### Calculated transverse speed of sound, formation energy and Young's modulus for crystals that contain zinc

Each of the 13 crystals that contain zinc in this table has its transverse speed of sound, formation energy and Young's modulus given, calculated with SevenNet-0 in SevenNet.

| crystal | transverse speed of sound (km/s) | formation energy (eV/atom) | Young's modulus (GPa) |
|---|---|---|---|
| Zn2TeSe (P3m1) | 1.65 | -0.58 | 38.86 |
| Mg3Zn2CdO6 (Cm) | 2.93 | -1.98 | 101.44 |
| Zn3BeS4 (P3m1) | 2.96 | -0.83 | 83.79 |
| ZnAg2GeS4 (I-42m) | 1.87 | -0.37 | 43.26 |
| HfZnO3 (R3c) | 2.96 | -2.67 | 190.23 |
| MgZn3CdO5 (Cm) | 2.58 | -1.61 | 94.42 |
| Zn2Cd2SeS3 (R3m) | 2.04 | -0.68 | 51.63 |
| Zn3CdO4 (Cm) | 2.36 | -1.34 | 88.08 |
| Mg3ZnCd2Se3S3 (P31m) | 2.16 | -1.01 | 47.33 |
| MgZnSn4O10 (Amm2) | 2.96 | -1.75 | 129.35 |
| ZnGaAgSe3 (Cm) | 1.65 | -0.53 | 39.19 |
| Zn2TeS (P3m1) | 1.68 | -0.58 | 37.84 |
| Zn2TeSe (Pmn2_1) | 1.75 | -0.59 | 43.80 |

The Young's modulus ranges from 37.84 GPa for Zn2TeS up to 190.23 GPa for HfZnO3. Crystals with a higher Young's modulus mostly have a lower formation energy. Zn2TeS and ZnAg2GeS4 are one counterexample. The Young's modulus of ZnAg2GeS4 (43.26 GPa) is higher than that of Zn2TeS (37.84 GPa), but the formation energy of ZnAg2GeS4 (-0.37 eV/atom) is higher than that of Zn2TeS (-0.58 eV/atom).